Calculations with LDA in Quantum ESPRESSO supplied the minimum direct gaps for the 7 crystals that contain niobium listed here. The atomic positions and cell shapes come from a prior relaxation at the PBE+D3(BJ) level. No calculation was needed for the mean atomic mass, which is fixed by the composition of each crystal.

| crystal | minimum direct gap (eV) | mean atomic mass (u) |
|---|---|---|
| NbI2O (C2) | 0.6 | 90.7 |
| NbIBrO (C2) | 0.7 | 78.9 |
| ScNbBr2N2 (Pmm2) | 0.8 | 54.3 |
| ScNbCl8 (P2) | 1.6 | 42.1 |
| LaNbN2Cl2 (R3m) | 1.8 | 55.1 |
| NbAlBr2N2 (Pm) | 1.9 | 51.3 |
| Nb2O5 (P2_1/m) | 2.8 | 38.0 |

- The spread in minimum direct gap is bounded by NbI2O, at 0.6 eV, and Nb2O5, at 2.8 eV.
- A larger minimum direct gap usually goes along with a lower mean atomic mass, although the pattern is not strict.
- The tendency does not hold everywhere. For LaNbN2Cl2, the minimum direct gap is 1.8 eV, above the 0.8 eV of ScNbBr2N2, but the mean atomic mass of LaNbN2Cl2, 55.1 u, is higher than that of ScNbBr2N2, 54.3 u.